The data set covers 13 crystals that contain mercury. Their formation energy and maximum zone-centre phonon frequency without LO shift are computed values, from SevenNet-l3i5+D3(BJ) calculations run in SevenNet.

| crystal | formation energy (eV/atom) | max. phonon at Γ, no LO shift (cm⁻¹) |
|---|---|---|
| Cd3HgTe2Se2 (P3m1) | -0.372 | 182.3 |
| Zn2Cd5HgSe8 (P3m1) | -0.510 | 206.3 |
| ZnHgSe2 (P6_3mc) | -0.380 | 207.5 |
| ZnHgSeS (R3m) | -0.425 | 273.8 |
| Cd7HgSe2S6 (Cm) | -0.587 | 277.7 |
| Zn3CdHg2S6 (Cm) | -0.595 | 315.1 |
| MgHgBr4 (P-4m2) | -1.120 | 316.7 |
| MgCd2HgS4 (Cm) | -0.757 | 329.4 |
| ZnHgS2 (P3m1) | -0.504 | 329.5 |
| HgIF (P-4m2) | -0.959 | 354.4 |
| Mg7HgSe2S6 (Cm) | -1.269 | 381.2 |
| MgZn3HgS5 (R3m) | -0.843 | 381.2 |
| Zn3CdHg2O6 (Cm) | -0.940 | 531.0 |

Crystals with a higher formation energy generally have a lower maximum zone-centre phonon frequency without LO shift, although the pattern is not without exceptions. The trend does not hold for ZnHgS2 and Zn3CdHg2S6. Although ZnHgS2 has the higher formation energy of the two (-0.504 eV/atom versus -0.595 eV/atom), its maximum zone-centre phonon frequency without LO shift of 329.5 cm⁻¹ is higher than that of Zn3CdHg2S6 (315.1 cm⁻¹).

Of the crystals listed, Mg7HgSe2S6 has the lowest formation energy (-1.269 eV/atom) and Cd3HgTe2Se2 the highest (-0.372 eV/atom). Splitting the table, the 4 crystals that contain magnesium average -0.997 eV/atom in formation energy, and the remainder -0.586 eV/atom.

Not every crystal in this data set has necessarily been made. The calculations do not settle that question, and some entries are purely theoretical.